### Worked example: minimum direct gap, electron affinity and ionisation energy of single layers

The minimum direct gap, electron affinity and ionisation energy of 10 single layers were calculated with WC in Quantum ESPRESSO 7.5, and the results are collected in the following table. Before these calculations, the structures were relaxed with PBEsol, a different method.

| crystal | minimum direct gap (eV) | electron affinity (eV) | ionisation energy (eV) |
|---|---|---|---|
| PbTe | 1.05 | 4.268 | 4.952 |
| PbBi2Te4 | 1.20 | 4.427 | 5.416 |
| HfTeSe | 0.91 | 4.716 | 4.815 |
| HfSnO3 | 3.84 | 2.005 | 5.492 |
| YCl3 | 5.05 | 3.285 | 8.340 |
| ZrHf2S6 | 1.18 | 5.246 | 6.340 |
| ScCl3 | 3.96 | 4.171 | 8.128 |
| CdPbBr4 | 3.41 | 3.734 | 6.693 |
| GaCl3 | 3.98 | 3.934 | 7.880 |
| BiCl3 | 3.38 | 4.337 | 7.692 |

There is a general tendency for the ionisation energy to be higher in crystals whose minimum direct gap is larger, even if not every pair follows it. A case that runs against it is HfSnO3, whose minimum direct gap of 3.84 eV exceeds the 3.38 eV of BiCl3, while its ionisation energy of 5.492 eV is lower than the value for BiCl3, 7.692 eV. Of all the crystals in the table, YCl3 has the largest minimum direct gap, 5.05 eV, and HfTeSe the smallest, 0.91 eV. If we split the table, the 3 crystals that contain tellurium come to a mean minimum direct gap of 1.05 eV, and the remaining ones to 3.54 eV.